Calculated volume per atom and band gap of 16 crystals that contain phosphorus are collected in the table. All values were obtained with r2SCAN+rVV10 in VASP.

```
crystal            volume per atom (Å³)  band gap (eV)
AlPO4 (I-4)                       14.76            6.5
Al5GaP6 (P-4m2)                   20.34            1.8
Al2GaP3 (P3m1)                    20.29            1.8
Ga3InAsP3 (P3m1)                  22.01            1.1
B2PN (C2/m)                       12.36            0.8
GaBP2 (P-4m2)                     15.55            0.6
Ge2P2Te5 (P-3m1)                  26.22            0.2
AlGa2SbP2 (P3m1)                  22.80            0.2
NbIn3P2Cl2 (Fmm2)                 24.48            0.0
Ta2VP3 (P-6)                      16.84            0.0
GaPN2 (P-62m)                     11.76            0.0
AlGaSbP (P3m1)                    24.51            0.0
Ga2In2SbP3 (P3m1)                 24.77            0.0
GaBP2 (P-3m1)                     14.36            0.0
TaNbP2 (Cm)                       15.90            0.0
InBPN (Pmm2)                      17.71            0.0
```

The band gap and the volume per atom show no clear relation in this set. For the 3 crystals that contain nitrogen, the mean volume per atom is 13.94 Å³. The remaining crystals average 20.22 Å³.

Whether each of these crystals can be synthesised is not established by such calculations. Some of them exist only on paper.